All values of mean nearest-neighbour distance and ionisation energy in the table refer to 8 sheets that contain nitrogen and were computed with SIESTA 5.4.2 at the LDA level.

```
crystal          form  mean nearest-neighbour distance (Å)  ionisation energy (eV)
SnBrN    single layer                               2.3322                    6.38
ZrBrN        2 layers                               2.3230                    6.32
HfBrN    single layer                               2.2993                    6.22
BN           2 layers                               1.4460                    6.11
AlBN2    single layer                               1.5327                    5.88
ZrIN         2 layers                               2.3927                    5.76
AlN      single layer                               1.7912                    5.76
HfIN         2 layers                               2.4155                    5.03
```

The largest mean nearest-neighbour distance in the table is found for HfIN, at 2.4155 Å, and the smallest for BN, at 1.4460 Å. Within this table, the ionisation energy and the mean nearest-neighbour distance show no clear relation to each other.